Calculated density and volume per atom for crystals of space group P-6m2 that contain phosphorus

This section reports calculated density and volume per atom for 8 crystals of space group P-6m2 that contain phosphorus. All values come from WC calculations carried out in SIESTA 5.4.2.

```json
[
  {"crystal": "TlSb2P3", "density (g/cm³)": 5.34, "volume per atom (Å³)": 28.053},
  {"crystal": "Na6BiP", "density (g/cm³)": 2.87, "volume per atom (Å³)": 27.320},
  {"crystal": "InSb2P3", "density (g/cm³)": 4.70, "volume per atom (Å³)": 26.580},
  {"crystal": "GaSb2P3", "density (g/cm³)": 4.46, "volume per atom (Å³)": 25.175},
  {"crystal": "AlSb2P3", "density (g/cm³)": 4.01, "volume per atom (Å³)": 25.095},
  {"crystal": "SnPF", "density (g/cm³)": 5.70, "volume per atom (Å³)": 16.381},
  {"crystal": "Nb4P2O", "density (g/cm³)": 6.87, "volume per atom (Å³)": 15.530},
  {"crystal": "ScNi6AsP3", "density (g/cm³)": 6.97, "volume per atom (Å³)": 12.236}
]
```

- The density and the volume per atom broadly move in opposite directions: entries whose density is higher mostly have a volume per atom that is smaller.
- TlSb2P3 and AlSb2P3 illustrate an exception: the density of TlSb2P3 (5.34 g/cm³) is higher than that of AlSb2P3 (4.01 g/cm³), but the volume per atom of TlSb2P3 (28.053 Å³) is larger than that of AlSb2P3 (25.095 Å³).
- TlSb2P3 takes up more volume per atom than AlSb2P3, yet its atoms weigh 90.1 u on average against 60.6 u. This heavier mean mass accounts for its greater density.
- In the series AlSb2P3 4.01 g/cm³, GaSb2P3 4.46 g/cm³, InSb2P3 4.70 g/cm³, TlSb2P3 5.34 g/cm³, where one element is swapped for the next one down its group, every step brings a rise in the density.